Calculations with LAK, performed in VASP 6.6.1, provide the minimum direct gaps of the 12 crystals that contain iodine tabulated below. The underlying structures are those obtained from an earlier relaxation with PBE. The mean atomic mass is obtained from the formula of each compound and is therefore not an outcome of the calculations.

| crystal | structure | mean atomic mass (u) | minimum direct gap (eV) |
|---|---|---|---|
| CsPbI2Cl | P4/mmm | 125.87 | 2.08 |
| CaLi2I4 | P-42m | 80.22 | 4.54 |
| Li4I3Cl | Pm-3m | 55.49 | 5.05 |
| CsRbSn2I6 | P4/mmm | 121.72 | 0.68 |
| KI | rock salt | 83.00 | 4.33 |
| Cs2GeSnI6 | P4/m | 121.86 | 0.60 |
| BaLi2I4 | P-42m | 94.12 | 4.07 |
| Ag6TeSI2 | C2 | 106.07 | 1.18 |
| KIO4 | F-43m | 38.33 | 2.57 |
| Cs2SnI3Br3 | Fmm2 | 111.66 | 0.98 |
| Na4I3Cl | Pm-3m | 63.51 | 4.57 |
| Ag4I3Cl | Pm-3m | 105.95 | 2.81 |

The minimum direct gap ranges from 0.60 eV for Cs2GeSnI6 to 5.05 eV for Li4I3Cl. Crystals with a larger minimum direct gap tend to have a lower mean atomic mass, although the relation is not strict. A counterexample is provided by CaLi2I4 and KIO4. The former has the larger minimum direct gap, 4.54 eV as opposed to 2.57 eV, but the higher mean atomic mass, 80.22 u as opposed to 38.33 u.

Whether all of these crystals can actually be made is not addressed by calculations of this kind. Several exist only on paper.